## Crystals of space group P-43m that contain antimony compared by lattice parameter a, density, Young's modulus and formation energy

For 6 crystals of space group P-43m that contain antimony, the lattice parameter a, density, Young's modulus and formation energy were calculated with PBE, using the unnamed plane-wave code. The results are collected in the table that follows.

```json
[
  {"crystal": "Y4NiPt3Sb4", "a (Å)": 6.5611, "density (g/cm³)": 8.74, "Young's modulus (GPa)": 125.75, "formation energy (eV/atom)": -1.1290},
  {"crystal": "Y4Ni3PtSb4", "a (Å)": 6.4346, "density (g/cm³)": 7.57, "Young's modulus (GPa)": 132.19, "formation energy (eV/atom)": -0.9748},
  {"crystal": "Cd3Sb2P4", "a (Å)": 6.2465, "density (g/cm³)": 4.80, "Young's modulus (GPa)": 30.03, "formation energy (eV/atom)": 0.1753},
  {"crystal": "Zn3Sb2P4", "a (Å)": 6.0190, "density (g/cm³)": 4.29, "Young's modulus (GPa)": 18.61, "formation energy (eV/atom)": 0.1703},
  {"crystal": "Ti4Co4Sb3As", "a (Å)": 5.8263, "density (g/cm³)": 7.28, "Young's modulus (GPa)": 199.03, "formation energy (eV/atom)": -0.6769},
  {"crystal": "Ti4Co4SbAs3", "a (Å)": 5.6845, "density (g/cm³)": 6.99, "Young's modulus (GPa)": 215.34, "formation energy (eV/atom)": -0.7651}
]
```

Among these crystals, Y4NiPt3Sb4 has the highest density, at 8.74 g/cm³, and Zn3Sb2P4 the lowest, at 4.29 g/cm³. Crystals with a higher density tend, on the whole, to have a lower formation energy. The trend fails for Cd3Sb2P4 against Zn3Sb2P4: Cd3Sb2P4 leads in density (4.80 g/cm³ against 4.29 g/cm³), but its formation energy is higher (0.1753 eV/atom against 0.1703 eV/atom).